**Table of calculated maximum zone-centre phonon frequency without LO shift, mean nearest-neighbour distance and band gap: crystals that contain selenium**

The following table gives the maximum zone-centre phonon frequency without LO shift, mean nearest-neighbour distance and band gap of 9 crystals that contain selenium, as calculated in VASP with PBEsol.

\begin{tabular}{lrrrr}
\hline
crystal & structure & max. phonon at Γ, no LO shift (cm⁻¹) & mean nearest-neighbour distance (Å) & band gap (eV) \\
\hline
Sr2PdSe3 & Immm & 269 & 2.661 & 0.0 \\
RbIn3Se2 & P6/mmm & 146 & 3.134 & 0.0 \\
Li2TaSe2 & P-4m2 & 504 & 2.553 & 0.0 \\
HfSe2 & P2\_1/c & 243 & 2.641 & 0.4 \\
WSe3 & P4/nmm & 334 & 2.340 & 0.0 \\
Mg3CdTe3Se & Pmm2 & 276 & 2.689 & 1.6 \\
ZnCd4Se2S3 & Imm2 & 308 & 2.471 & 0.7 \\
Sn4PbSe5 & I4/mmm & 143 & 2.967 & 0.0 \\
ZrHfSe4 & P-4m2 & 231 & 2.660 & 0.2 \\
\hline
\end{tabular}

Of the crystals in the table, Li2TaSe2 has the highest maximum zone-centre phonon frequency without LO shift, at 504 cm⁻¹, and Sn4PbSe5 has the lowest, at 143 cm⁻¹. In most cases, a larger mean nearest-neighbour distance goes together with a lower maximum zone-centre phonon frequency without LO shift. One exception: Mg3CdTe3Se has a larger mean nearest-neighbour distance than HfSe2 (2.689 Å against 2.641 Å), while the maximum zone-centre phonon frequency without LO shift of Mg3CdTe3Se is higher (276 cm⁻¹ against 243 cm⁻¹).

With PBEsol, calculated band gaps tend to come out smaller than the measured values.